Calculated values of minimum optical phonon frequency, density and maximum zone-centre phonon frequency without LO shift are given below for 13 crystals that contain zirconium. All were obtained with PET-OMAD-S using UPET.

| crystal | structure | min. optical phonon at Γ (cm⁻¹) | density (g/cm³) | max. phonon at Γ, no LO shift (cm⁻¹) |
|---|---|---|---|---|
| ZrTa2C3 | P-3m1 | 110.07 | 11.83 | 676.59 |
| Zr2Hf5C7 | I4/mmm | 62.69 | 11.10 | 613.54 |
| Zr3WN4 | P-6m2 | 87.87 | 9.50 | 626.19 |
| ZrGeN2 | P-6m2 | -127.39 | 6.51 | 519.64 |
| ZrTi2C3 | I4/mmm | 191.95 | 5.63 | 674.92 |
| Zr3TiSi4 | Pm | 145.80 | 5.41 | 409.90 |
| SrZrSi2Ge2 | Imm2 | 32.43 | 5.11 | 420.50 |
| ZrTiSi2 | Cmmm | -63.37 | 5.11 | 357.95 |
| ZrWO4F2 | Pmmm | -208.55 | 4.96 | 943.29 |
| ZrSnSe4 | I-4 | 44.12 | 4.80 | 267.27 |
| ZrS2 | fluorite | 153.56 | 4.39 | 257.18 |
| Zr2SiN4 | Pm | -113.64 | 4.35 | 929.39 |
| Zr3Si3N8 | P31c | 74.24 | 4.14 | 932.89 |

Of all entries, the density is highest for ZrTa2C3 (11.83 g/cm³) and lowest for Zr3Si3N8 (4.14 g/cm³). Within this set of crystals, the density shows no evident dependence on the minimum optical phonon frequency. The 3 crystals that contain carbon have a mean density of 9.52 g/cm³, the others one of 5.43 g/cm³. Where a phonon frequency is shown as negative, an imaginary frequency is meant. A structure with an imaginary frequency is not stable in the form in which it was calculated.